# Table of ionisation energy, band gap and electron affinity for single layers

The following values of ionisation energy, band gap and electron affinity for 7 single layers are calculated, not measured. The calculations used rVV10 as implemented in VASP. The crystal structures were relaxed beforehand with PBEsol.

| crystal | ionisation energy (eV) | band gap (eV) | electron affinity (eV) |
|---|---|---|---|
| AlB3N4 | 5.6 | 3.86 | 1.76 |
| Al3BN4 | 5.4 | 2.78 | 2.63 |
| Bi4Se5S | 6.0 | 0.82 | 5.15 |
| As4Se5S | 5.3 | 0.72 | 4.62 |
| CrPS4 | 5.8 | 0.68 | 5.10 |
| Sb4Se5S | 5.4 | 0.47 | 4.93 |
| In4Se5S | 6.2 | 0.36 | 5.84 |

Of the crystals listed, In4Se5S has the highest ionisation energy (6.2 eV) and As4Se5S the lowest (5.3 eV). Crystals with a higher ionisation energy generally have a larger electron affinity as well, though not without exception. AlB3N4 does not follow this pattern: its ionisation energy is higher than that of As4Se5S (5.6 eV against 5.3 eV), yet its electron affinity is smaller (1.76 eV against 4.62 eV).